Fermi velocity and density of states near the Fermi level in a set of crystals of three elements

This table collects calculated Fermi velocity and density of states near the Fermi level for 9 crystals of three elements, obtained with PBE+D3(BJ) in GPAW. The crystal structures had been relaxed with PBEsol before these calculations. The mean atomic mass is taken from the formula, so it is not an output of the calculations.

```
crystal  structure  mean atomic mass (u)  mean Fermi velocity (×10⁵ m/s)  DOS within 0.2 eV of the Fermi level (states/eV per atom)
BeGeBi2       P3m1                   125                            5.10                                                       0.18
InBSb2        P3m1                    92                            4.76                                                       0.24
CdHgS2      P4/mmm                    94                            5.21                                                       0.25
LiHg2Bi    Heusler                   154                            6.59                                                       0.25
AuBiSe2       P3m1                   141                            4.38                                                       0.26
ZnHgS2      P4/mmm                    83                            6.54                                                       0.26
ZnSnSb2      P-4m2                   107                            6.05                                                       0.30
AlInBi2       Amm2                   140                            9.70                                                       0.36
Zn2HgSn      F-43m                   113                           11.29                                                       0.38
```

Crystals with a higher Fermi velocity mostly have a higher density of states near the Fermi level as well. An exception is BeGeBi2, whose Fermi velocity of 5.10 ×10⁵ m/s is higher than that of AuBiSe2 (4.38 ×10⁵ m/s), while its density of states near the Fermi level, 0.18 states/eV per atom, is lower than that of AuBiSe2, 0.26 states/eV per atom.